Computed mean nearest-neighbour distance, band gap and formation energy of crystals that contain selenium

For 9 crystals that contain selenium, the mean nearest-neighbour distance, band gap and formation energy were calculated with optB88-vdW using SIESTA 5.4.2, and the results are collected in the table. No calculation was needed for the mean atomic mass, which followed from the formula.

| crystal | structure | mean atomic mass (u) | mean nearest-neighbour distance (Å) | band gap (eV) | formation energy (eV/atom) |
|---|---|---|---|---|---|
| Ge2Sb4Te5Se3 | R3m | 108 | 2.9794 | 0.000 | -0.04 |
| H3Se2C4NO | P-1 | 22 | 1.3520 | 0.544 | -0.11 |
| Hg6Se5S | Cm | 136 | 2.6791 | 0.000 | -0.26 |
| ZnBeTeSe | P3m1 | 70 | 2.3602 | 1.505 | -0.50 |
| NbMoTeSe3 | P3m1 | 92 | 2.6386 | 0.000 | -0.64 |
| Zn2SeS | Ima2 | 60 | 2.3787 | 1.517 | -0.89 |
| Al2SeS | R3m | 41 | 2.4227 | 1.339 | -1.04 |
| Zr3Te2Se4 | P3m1 | 94 | 2.7585 | 0.000 | -1.29 |
| Sc4Te5Se | R-3m | 90 | 2.8686 | 0.294 | -1.36 |

Across the table, the mean nearest-neighbour distance was generally larger for crystals whose mean atomic mass was higher. The tendency did not hold for Hg6Se5S and Sc4Te5Se. Although the mean atomic mass of Hg6Se5S was higher (136 u, compared with 90 u), its mean nearest-neighbour distance came out smaller (2.6791 Å, compared with 2.8686 Å).